# Tellurium vacancies in crystals that contain tellurium: calculated defect formation energy, outward shift of the neighbours and maximum shift of a host atom

The defect formation energy, outward shift of the neighbours and maximum shift of a host atom shown in the table for 9 tellurium vacancies in crystals that contain tellurium are not measured but computed, using PBEsol as implemented in the unnamed code.

\begin{tabular}{lrrrrr}
\hline
crystal & crystal structure & defect & defect formation energy (eV) & mean outward shift of neighbours (Å) & max. shift of a host atom (Å) \\
\hline
MgZn4Te5 & R3m & Te vacancy (site 4 of 5), cell of 29 atoms & 2.97 & 0.0 & 1.2 \\
AlCd2AgTe4 & Pmm2 & Te vacancy (next to 2 Al and 2 Cd), cell of 31 atoms & 3.17 & -0.1 & 0.9 \\
Cd4HgTe4Se & Imm2 & Te vacancy (next to 4 Cd), cell of 29 atoms & 2.49 & -0.4 & 0.8 \\
HfTeSe & – & Te vacancy, sheet, cell of 47 atoms & 2.21 & 0.3 & 0.4 \\
Bi2Sb4Te9 & – & Te vacancy (site 8 of 9), sheet, cell of 29 atoms & 1.27 & -0.1 & 0.4 \\
SnSb2Te4 & – & Te vacancy (6-fold site), sheet, cell of 27 atoms & 1.92 & -0.1 & 0.3 \\
Bi3SbTe6 & – & Te vacancy (site 5 of 6), sheet, cell of 19 atoms & 1.29 & -0.1 & 0.2 \\
Pb4TeSe3 & Pm-3m & Te vacancy, cell of 31 atoms & 1.59 & -0.2 & 0.2 \\
Y8SbAs3Te4 & R-3m & Te vacancy (site 1 of 2), cell of 31 atoms & 3.46 & -0.1 & 0.1 \\
\hline
\end{tabular}

The Te vacancy in MgZn4Te5 stands out with a maximum shift of a host atom of 1.2 Å, the largest in the table, while the maximum shift of a host atom of the Te vacancy in Y8SbAs3Te4, at 0.1 Å, is the smallest. Knowing the outward shift of the neighbours of a crystal in this table tells us little about its maximum shift of a host atom, since the two are not related in any evident way. A mean maximum shift of a host atom of 0.2 Å is found for the 4 crystals that contain antimony, against 0.7 Å for all the rest. The defects considered here are neutral, and their energies refer to atoms exchanged with the pure elements.